**Crystals of space group Pm compared by mean nearest-neighbour distance, formation energy and density**

Each row of the table belongs to one of 7 crystals of space group Pm and gives mean nearest-neighbour distance, formation energy and density, calculated with PBE+D3(BJ) in VASP.

| crystal | mean nearest-neighbour distance (Å) | formation energy (eV/atom) | density (g/cm³) |
|---|---|---|---|
| ReMoTeSeS2 | 2.461 | −0.447 | 8.028 |
| Bi3SbTe4Se2 | 2.993 | −0.251 | 7.523 |
| TaGaSe2S2 | 2.430 | −0.688 | 5.957 |
| NbReMo2S8 | 2.397 | −0.994 | 5.800 |
| NbMo3Se2S6 | 2.429 | −0.955 | 5.573 |
| TiWMo2S8 | 2.406 | −0.914 | 5.309 |
| NbAlAs2Br2 | 2.523 | −0.436 | 5.024 |

- Crystals with a larger mean nearest-neighbour distance mostly have a higher formation energy as well, though not without exceptions.
- Against the trend, the formation energy of NbMo3Se2S6 (−0.955 eV/atom) is lower than that of TiWMo2S8 (−0.914 eV/atom), even though the mean nearest-neighbour distance of NbMo3Se2S6 is larger, 2.429 Å against 2.406 Å.
- The 4 crystals that contain molybdenum have a mean formation energy of −0.828 eV/atom, the others one of −0.458 eV/atom.
- With −0.251 eV/atom, Bi3SbTe4Se2 has the highest formation energy in the table, while NbReMo2S8 has the lowest, −0.994 eV/atom.